**The effective hole mass, density and volume per atom of crystals that contain zinc as calculated**

This table holds calculated effective hole mass, density and volume per atom for 11 crystals that contain zinc. I ran the calculations in VASP at the r2SCAN level. The column with the mean atomic mass is taken from the formula, not from the calculations.

```
crystal	structure	hole mass (mₑ)	density (g/cm³)	volume per atom (Å³)	mean atomic mass (u)
Zn5HgSe6	Pm	0.273	5.83	23.8	83.4
Zn5PbSe6	P3m1	0.447	5.61	24.9	84.0
ZnCd3Se4	Pc	0.280	5.47	27.2	89.8
MgZnPbSe3	P3m1	0.677	5.16	28.6	89.0
MgZn2CdO4	P1	0.782	5.12	13.4	41.4
MgZnCdTe3	P3m1	0.284	4.98	32.5	97.5
MgZn3O4	P3m1	0.770	4.98	11.9	35.6
V2Zn3O8	Cmce	1.530	4.89	11.1	32.8
Mg3Zn2CdTe6	Cm	0.433	4.65	32.2	90.1
V2ZnO6	C2/m	1.258	4.43	11.0	29.3
MgSc4ZnS8	F-43m	0.530	2.95	21.2	37.6
```

Crystals with a higher mean atomic mass mostly have a smaller effective hole mass. One deviation concerns Mg3Zn2CdTe6 and Zn5HgSe6: with 90.1 u against 83.4 u, Mg3Zn2CdTe6 has the higher mean atomic mass, yet its effective hole mass, 0.433 mₑ, is larger than the 0.273 mₑ of Zn5HgSe6. A mean effective hole mass of 1.085 mₑ is found for the 4 crystals that contain oxygen, against 0.418 mₑ for the remaining ones. The effective hole mass ranges from 0.273 mₑ for Zn5HgSe6 to 1.530 mₑ for V2Zn3O8.